Defect formation energy and outward shift of the neighbours calculated for point defects in crystals that contain silicon

For 9 point defects in crystals that contain silicon we have calculated the defect formation energy and outward shift of the neighbours with PBEsol, using GPAW, and the results are collected in the following table.

| crystal | crystal structure | defect | defect formation energy (eV) | mean outward shift of neighbours (Å) |
|---|---|---|---|---|
| Si2Ge5C5 | Pm | C vacancy (site 5 of 5), cell of 23 atoms | 0.646 | 0.4 |
| MoSiC2 | P6_3mc | Mo vacancy, cell of 31 atoms | 2.773 | 0.1 |
| SiGe5N8 | I-4 | N vacancy (next to 2 Ge and 1 Si), cell of 27 atoms | 3.276 | -0.1 |
| Ta2NbSi6 | C222 | Ta vacancy, cell of 35 atoms | 3.658 | -0.1 |
| Si4Ge3Sn | Cm | Ge-on-Sn antisite, cell of 32 atoms | -0.331 | -0.1 |
| Si4SnC5 | I-4 | C-on-Si antisite, cell of 40 atoms | 3.721 | -0.2 |
| Si2Ge3C | P3m1 | C vacancy, cell of 23 atoms | -2.294 | -0.2 |
| SiGe2 | I4_1/amd | Si vacancy, cell of 29 atoms | 2.643 | -0.4 |
| Si3Ge3Sn2 | P3m1 | Si vacancy (site 1 of 3), cell of 31 atoms | 2.054 | -0.5 |

For the crystals at hand, the outward shift of the neighbours does not follow the defect formation energy in any recognisable way. The defect formation energy spans a range from -2.294 eV for the C vacancy in Si2Ge3C up to 3.721 eV for the C-on-Si antisite in Si4SnC5. Each defect is taken as neutral, and its energy is given for exchange of atoms with the pure elements.